**Memo on basal-plane phonon-limited resistivities at 300 K of crystals of space group I4_1/amd that contain carbon**

For 7 crystals of space group I4_1/amd that contain carbon I calculated the basal-plane phonon-limited resistivities at 300 K with PBEsol in the unnamed plane-wave code. The results are in the table that follows. I derived the mean atomic mass from each formula. It is not an output of the calculations.

| crystal | basal-plane phonon-limited resistivity at 300 K (μΩ cm) | mean atomic mass (u) |
|---|---|---|
| HfTiC2 | 18 | 62.59 |
| TiNbC2 | 14 | 41.20 |
| ZrTiC2 | 21 | 40.78 |
| ZrTaC2 | 17 | 74.05 |
| TiTaC2 | 14 | 63.21 |
| HfNbC2 | 18 | 73.85 |
| ZrHfC2 | 15 | 73.43 |

Knowing the basal-plane phonon-limited resistivity at 300 K of a crystal in this set tells me little about its mean atomic mass.